Below you find the formation energy and volume per atom for 8 crystals of space group C2. The numbers are calculated values. We used MACE-MPA-0 in MACE. No calculation is behind the mean atomic mass. You can read it off the formula.

| crystal | formation energy (eV/atom) | volume per atom (Å³) | mean atomic mass (u) |
|---|---|---|---|
| K6TaNbSe16 | −0.7251 | 31.594 | 73.8 |
| Hg2Ge2Sb3P | 0.1092 | 29.925 | 117.8 |
| AgAuSn3 | −0.0480 | 24.319 | 132.2 |
| Cd4CuAuSn4 | 0.0022 | 24.235 | 118.5 |
| Al2In2S5O | −0.9223 | 18.471 | 46.0 |
| NiPd5C2 | 0.2338 | 12.982 | 76.9 |
| Li4C2SO5 | −1.7702 | 11.350 | 13.7 |
| Zr6SiGeO16 | −3.2247 | 11.298 | 37.7 |

In most cases a higher formation energy goes with a higher mean atomic mass. The tendency does not always hold. For NiPd5C2 the formation energy is 0.2338 eV/atom, for AgAuSn3 it is −0.0480 eV/atom. The mean atomic mass of NiPd5C2 is 76.9 u, which is lower than the 132.2 u of AgAuSn3. The 3 crystals that contain oxygen have a mean formation energy of −1.9724 eV/atom. For the others the mean is −0.0856 eV/atom.